Calculations with PBEsol in VASP 6.6.1 give the density, formation energy and mean nearest-neighbour distance of 8 crystals that contain aluminium. The table collects the results.

| crystal | density (g/cm³) | formation energy (eV/atom) | mean nearest-neighbour distance (Å) |
|---|---|---|---|
| Al2CuRh3 (P4/mmm) | 9.12 | −0.72 | 2.5398 |
| TaAl10Co (R-3) | 4.65 | −0.14 | 2.6743 |
| ScAlGa4In2As8 (Pm) | 4.95 | −0.31 | 2.4834 |
| Mg5Al (P2/m) | 1.93 | 0.02 | 3.0195 |
| Zr6AlSn (Pm-3) | 6.81 | −0.34 | 2.8176 |
| La2AlPd2 (Fdd2) | 7.64 | −0.77 | 2.7675 |
| Al4As3P (Pm-3m) | 4.29 | −0.25 | 2.6002 |
| EuAl2Si2 (P-3m1) | 4.23 | −0.39 | 2.6029 |

Among these crystals, the formation energy of Mg5Al is highest, namely 0.02 eV/atom. That of La2AlPd2 is lowest, namely −0.77 eV/atom. Crystals with a higher formation energy tend to have a lower density. The rule is not strict. TaAl10Co is an exception. Its formation energy is higher than that of EuAl2Si2 (−0.14 eV/atom against −0.39 eV/atom). Yet its density, 4.65 g/cm³, is higher than that of EuAl2Si2, 4.23 g/cm³.